# Calculated distance to the site's neighbours and change in volume per atom for point defects in crystals that contain silicon

This table lists the distance to the site's neighbours and change in volume per atom of 15 point defects in crystals that contain silicon. The values were calculated with PBE in GPAW 26.7.0.

| crystal | crystal structure | defect | mean distance to neighbours (Å) | change in volume (%) |
|---|---|---|---|---|
| SiGe6Sn | P3m1 | P-doped, cell of 32 atoms | 2.5013 | 0.12 |
| SiC | P6_3mc | B-doped, cell of 48 atoms | 1.7710 | -1.37 |
| HfPdSi | Pnma | Sb-doped, cell of 24 atoms | 2.7980 | 2.66 |
| Si7Ge3 | Cm | 11.1% In | 2.5827 | 1.43 |
| Si3Ge4Pb | Amm2 | Fe-doped, cell of 32 atoms | 2.3671 | -3.18 |
| SiSn | P3m1 | Bi-doped, cell of 24 atoms | 2.7466 | 1.44 |
| Si3Ge5 | Cm | Al-doped, cell of 32 atoms | 2.4546 | 0.21 |
| SiGe7 | R3m | P-doped, cell of 32 atoms | 2.4817 | 0.73 |
| ZrHfCo4Si4 | Cmmm | 8.33% Ge | 2.3229 | 0.69 |
| Si3Ge4Sn | Amm2 | 25% Bi, −2.4% biaxial strain in the (010) plane | 2.7447 | 9.07 |
| Si2Ge3Sn5 | Cm | 16.7% Al | 2.5972 | 0.02 |
| Co3NiSi8 | Pmmm | Fe-doped, cell of 24 atoms | 2.3209 | 0.24 |
| SiGe2Pb | R3m | 14.3% Ga | 2.4836 | -2.74 |
| SiGe3 | P3m1 | Sb-doped, cell of 36 atoms | 2.6784 | 2.58 |
| Si5Ge | P2/m | 10% B | 2.0959 | -7.39 |

- The largest distance to the site's neighbours in the table belongs to Sb-doped HfPdSi (2.7980 Å). The smallest distance to the site's neighbours belongs to B-doped SiC (1.7710 Å).
- Crystals with a larger distance to the site's neighbours tend to have a larger change in volume per atom as well. This is a general trend and not a strict rule.
- Comparing SiGe2Pb with 14.3% Ga and Fe-doped Co3NiSi8 shows an exception. The distance to the site's neighbours is larger for SiGe2Pb with 14.3% Ga (2.4836 Å) than for Fe-doped Co3NiSi8 (2.3209 Å). The change in volume per atom, however, is smaller for SiGe2Pb with 14.3% Ga (-2.74 %) than for Fe-doped Co3NiSi8 (0.24 %).
- Si2Ge3Sn5 with 16.7% Al and P-doped SiGe7 are another exception. Si2Ge3Sn5 with 16.7% Al has the larger distance to the site's neighbours, with 2.5972 Å against 2.4817 Å. Still, its change in volume per atom of 0.02 % is smaller than the 0.73 % of P-doped SiGe7.
- A mean distance to the site's neighbours of 2.6475 Å is found for the 4 crystals that contain tin. The remaining crystals give a mean of 2.3961 Å.
- Compare Bi-doped SiSn and Si3Ge4Sn with 25% Bi. Their distance to the site's neighbours is almost the same, 2.7466 Å and 2.7447 Å. Their change in volume per atom is not, with 1.44 % for Bi-doped SiSn and 9.07 % for Si3Ge4Sn with 25% Bi.